Results for crystals that contain germanium: static permittivity, Poisson's ratio, shear modulus and elastic constant C13

The following table holds calculated values of the static permittivity, Poisson's ratio, shear modulus and elastic constant C13 for 15 crystals that contain germanium. The calculations were done with PBEsol in VASP.

| crystal | structure | static relative permittivity | Poisson's ratio | shear modulus (GPa) | C13 (GPa) |
|---|---|---|---|---|---|
| CaMgGe2O6 | R-3 | 9 | 0.264 | 63.32 | 35.57 |
| Mg4SiGeO8 | P3m1 | 8 | 0.265 | 65.71 | 64.17 |
| HfGeO3 | R3m | 15 | 0.332 | 48.85 | 86.13 |
| ZnCdSiGeO6 | R3 | 14 | 0.345 | 58.22 | 86.95 |
| MgZnGeSnO6 | R3 | 13 | 0.302 | 75.69 | 89.08 |
| YTaGe2O8 | I-4m2 | 15 | 0.315 | 84.40 | 130.94 |
| YTaGe2O8 | I-4 | 21 | 0.324 | 85.17 | 134.24 |
| MgGa2GeN4 | I-4 | 10 | 0.271 | 94.44 | 137.95 |
| BeGeN2 | I-42d | 9 | 0.209 | 145.79 | 139.66 |
| ScNbGe2O8 | I-4m2 | 19 | 0.319 | 85.19 | 141.21 |
| HfGeO4 | I4_1/a | 18 | 0.315 | 99.52 | 141.85 |
| ScTaGe2O8 | I-4m2 | 16 | 0.316 | 89.02 | 142.55 |
| MgAl2GeN4 | I-4 | 9 | 0.266 | 101.46 | 145.48 |
| ScNbSiGeO8 | I-4m2 | 17 | 0.309 | 93.61 | 148.13 |
| GeO2 | rutile | 14 | 0.258 | 133.37 | 166.82 |

The static permittivity ranges from 8 for Mg4SiGeO8 to 21 for YTaGe2O8 (I-4). Where the static permittivity is higher, the Poisson's ratio is mostly higher too. An exception is seen with HfGeO4 and ZnCdSiGeO6: HfGeO4 has the higher static permittivity (18 against 14), yet its Poisson's ratio (0.315) is lower than that of ZnCdSiGeO6 (0.345).